Calculations with UPET 0.3.1 at the PET-OMat-S level yielded the distance to the site's neighbours, change in volume per atom and substitution energy reported below for 7 vanadium-doped crystals.

| crystal | crystal structure | defect | mean distance to neighbours (Å) | change in volume (%) | substitution energy (eV) |
|---|---|---|---|---|---|
| Si3Ge3N8 | Cc | V-doped, cell of 28 atoms | 1.86 | 0.61 | -0.8 |
| CrC | rock salt | V-doped, cell of 32 atoms | 2.05 | 0.41 | -1.1 |
| CrMo3N4 | P-3m1 | V-doped, cell of 32 atoms | 2.10 | 0.04 | -1.2 |
| CoMoSi | half-Heusler | V-doped, cell of 24 atoms | 2.37 | -0.94 | -1.2 |
| CdSiP2 | I-42d | V-doped, cell of 40 atoms | 2.45 | -0.89 | 0.8 |
| Ti3CoCuRu | P4mm | V-doped, cell of 24 atoms | 2.78 | -0.72 | 0.8 |
| Zr4Pd3PtSi4 | Pm | V-doped, cell of 24 atoms | 3.03 | -1.68 | 1.8 |

The change in volume per atom ranges from -1.68 % for V-doped Zr4Pd3PtSi4 to 0.61 % for V-doped Si3Ge3N8. In general, a larger distance to the site's neighbours goes along with a smaller change in volume per atom in this set. Not all pairs follow the trend. For V-doped Ti3CoCuRu, the distance to the site's neighbours is larger than for V-doped CoMoSi (2.78 Å against 2.37 Å), while the change in volume per atom of V-doped Ti3CoCuRu (-0.72 %) is larger than that of V-doped CoMoSi (-0.94 %). We treat the defects as neutral and give their energies for the exchange of atoms with the pure elements.